Below are 12 crystals that contain tin. Their volume per atom, density and density of states near the Fermi level were computed at the optB88-vdW level with VASP. Note on the mass column: it comes from the formula alone, not from the calculations.

```
crystal,structure,mean atomic mass (u),volume per atom (Å³),density (g/cm³),DOS within 0.2 eV of the Fermi level (states/eV per atom)
PtSn,NiAs type,156.90,20.90,12.5,0.4
Sn7C,P-43m,105.37,30.73,5.7,0.4
SnSO,P4/nmm,55.59,16.31,5.7,0.5
Si3Ge2SnC2,Pm,46.53,16.27,4.7,0.3
LiSnBi,half-Heusler,111.54,32.28,5.7,0.3
AuPd2Sn,P4/mmm,132.13,17.31,12.7,0.6
TiSnS4,P-6m2,49.14,21.08,3.9,0.5
MnFeCoSn,F-43m,72.11,13.18,9.1,0.8
LiAg2Sn,Heusler,85.35,18.58,7.6,0.2
CuPd2Sn,P4/mmm,98.77,15.80,10.4,0.4
CuAuSn8,C222,121.02,25.54,7.9,0.5
NiCu2Sn,Heusler,76.12,14.06,9.0,0.4
```

There is a general trend between the density and the mean atomic mass. It is not strict, but a higher density mostly means a higher mean atomic mass. An exception to the trend: MnFeCoSn has a higher density than LiSnBi (9.1 g/cm³ against 5.7 g/cm³), but a lower mean atomic mass (72.11 u against 111.54 u). Why is LiSnBi less dense than MnFeCoSn? It is not because its atoms are lighter, since they are heavier. Its atoms simply occupy more space: 32.28 Å³ for LiSnBi against 13.18 Å³ for MnFeCoSn. That difference in volume accounts for the lower density. Of all the crystals, AuPd2Sn has the highest density, with 12.7 g/cm³. At the other end stands TiSnS4, with 3.9 g/cm³.